Crystals that contain selenium compared by mean nearest-neighbour distance and formation energy

The table covers 20 crystals that contain selenium. For each one it lists the mean nearest-neighbour distance and formation energy, as calculated in UPET 0.3.1 with PET-MAD-S 1.6.

```
crystal        structure  mean nearest-neighbour distance (Å)  formation energy (eV/atom)
Ge7Te6Se              R3                                2.750                       −0.05
Cd4Te2SeS             Cm                                2.651                       −0.65
InSe                Pnnm                                2.644                       −0.65
Zr4Se5S3              P1                                2.610                       −1.57
Zn3Cd3Te4Se2          Pm                                2.610                       −0.64
TiSnSe4             Imma                                2.599                       −0.83
Hg3SeS2               Cm                                2.586                       −0.23
Cd2SeS             P-4m2                                2.580                       −0.79
Cd2SeS            P6_3mc                                2.574                       −0.79
Ta4GaTe4Se4        F-43m                                2.555                       −0.70
Zn3HgTeSe3            Cm                                2.512                       −0.63
Mg3Zn4CdSe8         P3m1                                2.491                       −1.06
Cu2HgSiTe3Se          Cm                                2.490                       −0.12
Mg3SeS2               R3                                2.471                       −1.61
Sn4Se5S3              P1                                2.469                       −0.40
CuAgSnSe3             Cm                                2.468                       −0.31
Cu2HgSiSe4           I-4                                2.387                       −0.33
Zn2AlAgSe3S           Cm                                2.371                       −0.83
Ga2InCu3Se3S3       P31m                                2.335                       −0.52
Zn2BeSeS2           P3m1                                2.240                       −0.98
```

The highest formation energy in the table belongs to Ge7Te6Se, at −0.05 eV/atom, and the lowest to Mg3SeS2, at −1.61 eV/atom. The mean nearest-neighbour distance and the formation energy of these crystals do not follow each other in any clear way.